The table lists Fermi velocity and basal-plane thermal expansion coefficient at 300 K for 10 crystals that contain vanadium, calculated at the PBEsol level with Quantum ESPRESSO.

```
crystal          mean Fermi velocity (×10⁵ m/s)  basal-plane thermal expansion coefficient at 300 K (×10⁻⁶/K)
VB2 (P6/mmm)                              5.032                                                          3.42
VPt (P4/mmm)                              4.694                                                          7.02
TiVC2 (P-6m2)                             4.334                                                          3.81
VMoC2 (P-3m1)                             3.156                                                          7.95
VSe (WC type)                             3.089                                                          8.70
VN (WC type)                              2.544                                                          4.89
VP (NiAs type)                            2.492                                                          9.47
V2C (CdI2 type)                           2.228                                                          5.71
VAs (NiAs type)                           2.184                                                         12.43
VAl3 (I4/mmm)                             2.167                                                          9.68
```

VAs has the largest basal-plane thermal expansion coefficient at 300 K in the table (12.43 ×10⁻⁶/K), and VB2 has the smallest basal-plane thermal expansion coefficient at 300 K (3.42 ×10⁻⁶/K). A larger basal-plane thermal expansion coefficient at 300 K generally goes with a lower Fermi velocity across these crystals. The tendency does not hold for VSe and V2C. With a larger basal-plane thermal expansion coefficient at 300 K (8.70 ×10⁻⁶/K against 5.71 ×10⁻⁶/K), VSe still has a higher Fermi velocity (3.089 ×10⁵ m/s against 2.228 ×10⁵ m/s).